Band gap, density and volume per atom for a set of crystals of three elements

This data set holds 10 crystals of three elements with their band gap, density and volume per atom, all calculated with N12 using VASP.

| crystal | band gap (eV) | density (g/cm³) | volume per atom (Å³) |
|---|---|---|---|
| Al5CoRu4 (P4/mmm) | 0.00 | 7.77 | 12.78 |
| Ni3AuSn2 (P6/mmm) | 0.00 | 10.32 | 16.37 |
| AlAuS2 (I-42d) | 1.23 | 5.89 | 20.30 |
| Pb2SO (Pmma) | 0.00 | 9.02 | 21.29 |
| AlInP2 (I-42d) | 1.89 | 3.83 | 22.11 |
| InCuSe2 (P-4m2) | 0.00 | 5.74 | 24.33 |
| Hg2SeS (I-42d) | 0.00 | 7.70 | 27.61 |
| MgZn5Te6 (Pmm2) | 1.41 | 5.33 | 28.98 |
| Bi3As5Te6 (Pm) | 0.00 | 7.16 | 29.26 |
| MgHgTe2 (I-42d) | 0.80 | 5.84 | 34.15 |

- The density ranged from 3.83 g/cm³ for AlInP2 to 10.32 g/cm³ for Ni3AuSn2.
- Where the band gap was larger, the density was mostly lower.
- AlAuS2 and InCuSe2 did not fit this. The band gap of AlAuS2 was larger (1.23 eV against 0.00 eV), but its density, 5.89 g/cm³, was higher than the 5.74 g/cm³ of InCuSe2.